Density and volume per atom across crystals of space group P-4m2 that contain molybdenum

Each of the 16 crystals of space group P-4m2 that contain molybdenum below appears with its density and volume per atom. The values come from calculations with SevenNet-0 in SevenNet 0.13.0. Calculations of this kind do not show whether all of these crystals can be made, and some of them exist only on paper.

```
crystal	density (g/cm³)	volume per atom (Å³)
Re2WMo5	13.6	15.9
NbPt2Mo5	12.3	16.2
Co3Rh3WMo	12.0	13.2
TaCo3Ru3Mo	11.7	13.4
Nb5Pt2Mo	11.4	17.3
AlPtMo6	10.6	15.6
Al2WMo5	9.6	15.4
Nb3Co8Mo	9.3	12.7
La2FeMoPb2	9.1	25.8
Al2RuMo5	8.6	15.3
VAl2Mo5	8.0	15.2
La2FeMoSn2	7.2	25.5
Zr2HfMoO8	7.2	11.2
La2FeMoSi2	6.2	21.6
MoSiC2	5.3	11.6
Ca2FeMoSi2	3.9	20.6
```

Of all entries, La2FeMoPb2 shows the largest volume per atom (25.8 Å³), while Zr2HfMoO8 shows the smallest (11.2 Å³). Knowing the volume per atom of a crystal here tells little about its density. The mean atomic mass divided by the volume per atom gives the density. In practice, the mass enters in u and the volume in Å³, and a factor of 1.6605 converts to g/cm³.